### Crystals with the bcc structure: computed volume per atom and density

We calculate the volume per atom and density of 11 crystals with the bcc structure with BLYP+D3(BJ), using VASP, and collect the results in the table below.

| crystal | volume per atom (Å³) | density (g/cm³) |
|---|---|---|
| Au | 17.8 | 18.38 |
| Ta | 17.6 | 17.12 |
| Pd | 14.9 | 11.82 |
| Bi | 30.5 | 11.37 |
| Sb | 27.0 | 7.49 |
| Sn | 27.1 | 7.26 |
| V | 12.3 | 6.86 |
| La | 33.9 | 6.81 |
| Ti | 15.3 | 5.20 |
| Be | 6.8 | 2.19 |
| Ca | 37.0 | 1.80 |

Comparing the volume per atom with the density, we see no consistent pattern. Density equals the mean atomic mass divided by the volume per atom. With the mass in u and the volume in Å³, multiplying by 1.6605 gives g/cm³. The volume per atom is largest for Ca, at 37.0 Å³, and smallest for Be, at 6.8 Å³.